## Calculated maximum shift of a host atom and gap between filled and empty levels of point defects in crystals that contain magnesium

The maximum shift of a host atom and gap between filled and empty levels shown here for 11 point defects in crystals that contain magnesium come from PBEsol calculations run in VASP.

| crystal | crystal structure | defect | max. shift of a host atom (Å) | gap between filled and empty levels (eV) |
|---|---|---|---|---|
| Mg2Zn3CdTe6 | P3m1 | Mg vacancy (site 1 of 2), cell of 35 atoms | 0.33 | 0.000 |
| CaMg2Bi2 | P-3m1 | Bi interstitial, cell of 31 atoms | 2.57 | 0.000 |
| Mg2AlIN2 | I-4m2 | Mg-on-Al antisite, cell of 30 atoms | 0.18 | 0.000 |
| MgSnAs2 | I-42d | As interstitial, cell of 33 atoms | 1.38 | 0.000 |
| Mg3Sb2 | P-3m1 | Mg vacancy (7-fold site), cell of 29 atoms | 0.26 | 0.000 |
| Mg3P2 | P-3m1 | P interstitial, cell of 31 atoms | 1.83 | 0.000 |
| Mg2Ge | antifluorite | B interstitial, cell of 25 atoms | 0.11 | 0.000 |
| SrMgSe2 | R-3m | Mg vacancy, −1.5% biaxial strain in the (0001) plane, cell of 27 atoms | 0.15 | 0.000 |
| MgZn2O3 | Immm | Mg-on-Zn antisite, cell of 30 atoms | 0.03 | 1.851 |
| MgCdF4 | P4/mmm | Cd-on-Mg antisite, cell of 24 atoms | 0.11 | 3.494 |
| MgAlGaO4 | Imma | Al-on-Ga antisite, cell of 28 atoms | 0.07 | 4.106 |

In most cases, the crystals with a larger gap between filled and empty levels show a smaller maximum shift of a host atom. Compare the Cd-on-Mg antisite in MgCdF4 with the Mg-on-Zn antisite in MgZn2O3. Although the gap between filled and empty levels of the Cd-on-Mg antisite in MgCdF4 is larger (3.494 eV against 1.851 eV), its maximum shift of a host atom is larger, at 0.11 Å against 0.03 Å. The maximum shift of a host atom ranges from 0.03 Å for the Mg-on-Zn antisite in MgZn2O3 up to 2.57 Å for the Bi interstitial in CaMg2Bi2.